# The work function and surface energy of some films with (001) faces that contain bismuth

The table gives calculated values for 11 films with (001) faces that contain bismuth. It shows the work function and surface energy. We used PBEsol in VASP for all of them.

```
crystal	crystal structure	film	work function (eV)	surface energy (J/m²)
InBi(001)	P4/nmm	14.6 Å	4.35	0.296
YBi(001)	rock salt	18.7 Å	4.12	0.574
GaIn3Bi4(001)	I-42m	9.8 Å	4.37	0.263
ScBi(001)	rock salt	5.9 Å	4.21	0.556
GaBi(001)	P4/nmm	14.1 Å	4.34	0.286
LuBi(001)	rock salt	9.2 Å	3.92	0.606
GaInBi2(001)	P-4m2	19.1 Å	4.33	0.297
ZnBi(001)	Pbca	12.4 Å	4.12	0.214
AuPdSn6Bi2(001)	P2	5.9 Å	3.87	0.391
CaBi2(001)	Cmcm	9.0 Å	3.61	0.590
Ni3Bi4(001)	C2/m	16.3 Å	4.19	0.384
```

Of all the crystals, GaIn3Bi4(001) has the largest work function (4.37 eV). CaBi2(001) has the smallest work function (3.61 eV). Crystals with a higher surface energy mostly have a smaller work function. This is a trend, not a strict rule. GaInBi2(001) does not fit the trend when compared with ZnBi(001). It has the higher surface energy of the two (0.297 J/m² and 0.214 J/m²). However, its work function is larger (4.33 eV and 4.12 eV). The 3 crystals that contain indium have a mean work function of 4.35 eV. For the rest, the mean is 4.05 eV.